### Results for point defects in crystals that contain rubidium: maximum gap near the Fermi level and change in volume per atom

The table lists the maximum gap near the Fermi level and change in volume per atom of 14 point defects in crystals that contain rubidium, calculated with r2SCAN in the unnamed code.

| crystal | crystal structure | defect | max. gap near the Fermi level (eV) | change in volume (%) |
|---|---|---|---|---|
| RbScO2 | P6_3/mmc | 12.5% Ca, −4.5% biaxial strain in the (0001) plane | 3.9 | 0.7 |
| Rb3Cr2Cl9 | P6_3/mmc | Br-doped, cell of 28 atoms | 2.4 | 1.0 |
| RbLaS2 | R-3m | Y-doped, cell of 28 atoms | 3.0 | −1.6 |
| Cs3RbF4 | Pm-3m | Ba-doped, cell of 32 atoms | 5.7 | 3.6 |
| RbMgF3 | cubic perovskite | 12.5% Sr | 8.0 | 1.8 |
| RbGaSbH | P3m1 | Te-doped, cell of 36 atoms | 0.9 | 1.2 |
| RbLuSO | R3m | Cl-doped, cell of 28 atoms | 2.8 | −0.3 |
| Rb3As5O9 | P31m | Si-doped, cell of 34 atoms | 2.3 | −2.6 |
| Rb4Ni3Pd3S8 | C2 | Cr-doped, cell of 36 atoms | 0.7 | 1.2 |
| RbCa2AsSe | I-4m2 | Br-doped, cell of 25 atoms | 0.6 | 1.0 |
| Rb2MnCl6 | Fm-3m | I-doped, cell of 36 atoms | 0.8 | 2.7 |
| Rb5CuSe3 | P-62m | Te-doped, cell of 27 atoms | 0.6 | 2.1 |
| RbCOF3 | P2_1/c | Cs-doped, cell of 48 atoms | 7.1 | 2.2 |
| RbAu | CsCl type | 12.5% Ba | 0.4 | −1.1 |

Knowing the maximum gap near the Fermi level of a crystal here says little about its change in volume per atom. The 3 crystals that contain fluorine have a mean change in volume per atom of 2.5 %, the others one of 0.4 %.